We calculated the density, volume per atom and formation energy for 9 crystals that contain indium and collected the results in the table below. The method was PBEsol, and the program was VASP. Unlike the other columns, the mean atomic mass needed no calculation. We worked it out from the formula.

```
crystal     structure  density (g/cm³)  mean atomic mass (u)  volume per atom (Å³)  formation energy (eV/atom)
InAgSn           I4mm             8.48                113.80                  22.3                        0.01
In4SbAs2P        P3m1             5.45                 95.23                  29.0                       −0.13
In6SbAs2P3       P3m1             5.24                 87.79                  27.8                       −0.15
Ga3InAs4         Amm2             5.37                 77.96                  24.1                       −0.26
La2GaInNi8      P-6m2             8.55                 77.66                  15.1                       −0.33
NaInICl        P4/mmm             3.76                 75.04                  33.2                       −1.06
Mn6InSnC2      P4/mmm             8.54                 58.72                  11.4                       −0.08
Ti4AlInN2       P-6m2             5.57                 45.16                  13.5                       −1.26
Al5InAs3N3       P3m1             4.39                 43.04                  16.3                       −0.47
```

The highest formation energy in the table belonged to InAgSn, with 0.01 eV/atom, and the lowest to Ti4AlInN2, with −1.26 eV/atom. When we sorted the crystals by formation energy, the mean atomic mass mostly rose along with it: where the formation energy was higher, the mean atomic mass was usually higher too. The trend did not hold for every pair. Mn6InSnC2 had the higher formation energy (−0.08 eV/atom against −0.26 eV/atom), yet its mean atomic mass (58.72 u) was lower than that of Ga3InAs4 (77.96 u).

It is worth keeping in mind that these calculations said nothing about whether every crystal here can be made. Some are known only on paper.